Crystals of three elements: band gaps

The following table collects band gaps for 8 crystals of three elements. These are calculated values, obtained with PBEsol using the unnamed code. The mean atomic mass follows from the formula alone, so it is not among the calculated results.

| crystal | structure | band gap (eV) | mean atomic mass (u) |
|---|---|---|---|
| GeSb2Te4 | I-4m2 | 0.00 | 118.08 |
| Ga8Sb5P3 | I-4m2 | 0.00 | 78.72 |
| AlNi4Bi | Cmmm | 0.00 | 78.46 |
| La2SeO2 | P-3m1 | 2.35 | 77.76 |
| KFe2Se2 | I4/mmm | 0.00 | 61.75 |
| Rb2NiO2 | I4/mmm | 0.92 | 52.33 |
| AlOOH | Pnma | 5.87 | 15.00 |
| NaH2N | Fddd | 1.85 | 9.75 |

Crystals with a larger band gap tend to have a lower mean atomic mass. La2SeO2 and Rb2NiO2 are one example that goes against this tendency. La2SeO2 has the larger band gap (2.35 eV against 0.92 eV), but its mean atomic mass is higher: 77.76 u against 52.33 u. On average, the band gap is 3.05 eV for the 3 crystals that contain oxygen and 0.37 eV for the rest.